The table lists 14 crystals of space group Imma that contain nitrogen. For each, it gives the formation energy and lattice parameter a. The values were calculated with PBEsol in Quantum ESPRESSO.

\begin{tabular}{lrr}
\hline
crystal & formation energy (eV/atom) & a (Å) \\
\hline
ScAlN2 & -1.6170 & 6.076 \\
Zr2CN & -1.4980 & 6.522 \\
ScGaN2 & -1.0815 & 6.209 \\
TiMoN & -0.9807 & 4.139 \\
Nb2CN & -0.9452 & 6.251 \\
ScAl2InN4 & -1.0651 & 6.088 \\
ZrNbN2 & -1.5899 & 6.318 \\
TiCrN2 & -1.2604 & 5.914 \\
HfNbN2 & -1.5934 & 6.280 \\
Si2GeN4 & -0.7712 & 5.584 \\
WMoN & -0.3596 & 4.173 \\
Ge2SiN4 & -0.4960 & 5.689 \\
ZrSi2N4 & -0.9899 & 5.856 \\
TiNbN2 & -1.5890 & 6.066 \\
\hline
\end{tabular}

A larger lattice parameter a generally went with a lower formation energy. This was a tendency, not a strict rule. The tendency failed for Nb2CN and TiCrN2. Nb2CN had a larger lattice parameter a (6.251 Å against 5.914 Å). But its formation energy of −0.9452 eV/atom was higher than the −1.2604 eV/atom of TiCrN2.